The table below lists maximum zone-centre phonon frequency without LO shift, minimum optical phonon frequency, volume per atom and transverse speed of sound for 8 crystals of space group C2/m that contain copper. All values were calculated with EAM in LAMMPS 22 Jul 2025.

```
crystal   max. phonon at Γ, no LO shift (cm⁻¹)  min. optical phonon at Γ (cm⁻¹)  volume per atom (Å³)  transverse speed of sound (km/s)
CoNi2Cu                                 312.69                           134.43                 11.17                             2.913
Co3Cu                                   309.38                           126.10                 11.30                             2.651
CoCu3                                   290.41                           112.68                 11.65                             2.490
NiCu2Pt                                 284.72                            97.17                 11.71                             2.125
Co2Cu4Ag                                255.94                            80.02                 12.65                             1.851
Cu6Ag                                   228.80                           101.38                 12.68                             2.132
Ta4Co7Cu                                419.58                            60.68                 13.06                             2.339
CuAgPd2                                 213.43                            82.46                 14.67                             1.938
```

- Ta4Co7Cu has the highest maximum zone-centre phonon frequency without LO shift in the table, at 419.58 cm⁻¹. CuAgPd2 has the lowest, at 213.43 cm⁻¹.
- Crystals with a higher transverse speed of sound mostly have a higher maximum zone-centre phonon frequency without LO shift as well. It is a tendency, not a strict rule.
- Co3Cu is one case that doesn't fit. Its transverse speed of sound of 2.651 km/s is higher than the 2.339 km/s of Ta4Co7Cu. Its maximum zone-centre phonon frequency without LO shift of 309.38 cm⁻¹ is lower than the 419.58 cm⁻¹ of Ta4Co7Cu.
- Averaged over the 3 crystals that contain silver, the maximum zone-centre phonon frequency without LO shift is 232.72 cm⁻¹. For the rest it is 323.36 cm⁻¹.